Below, 9 point defects in crystals that contain oxygen with their distance to the site's neighbours and change in volume per atom, each value calculated at the CHGNet 0.3.0 level in the chgnet package.

```
crystal,crystal structure,defect,mean distance to neighbours (Å),change in volume (%)
Rh2O3,R-3c,"Pt-doped, cell of 40 atoms",2.072,0.4
Sr3Ti2O7,I4/mmm,7.14% N,1.962,0.3
LiSn2BiO6,R3,"Zn-doped, cell of 40 atoms",1.962,-3.9
WMoO6,P2_1,"Ta-doped, cell of 32 atoms",1.995,0.8
Li5TaO5,C2/m,10% F,2.160,1.3
ZnCO3,R-3c,"Au-doped, cell of 30 atoms",2.369,5.2
Zn2PHO5,P-1,12.5% Sb,2.295,6.5
MgAlInO4,Imma,"Co-doped, cell of 28 atoms",2.053,1.1
Ba2MgReO6,Fm-3m,4.17% N,1.996,0.2
```

Crystals with a larger distance to the site's neighbours tend to have a larger change in volume per atom as well, though not without exceptions. The tendency breaks for Pt-doped Rh2O3 and Ta-doped WMoO6. Although the distance to the site's neighbours of Pt-doped Rh2O3 (2.072 Å) is larger than that of Ta-doped WMoO6 (1.995 Å), the change in volume per atom of Pt-doped Rh2O3 (0.4 %) is smaller than that of Ta-doped WMoO6 (0.8 %).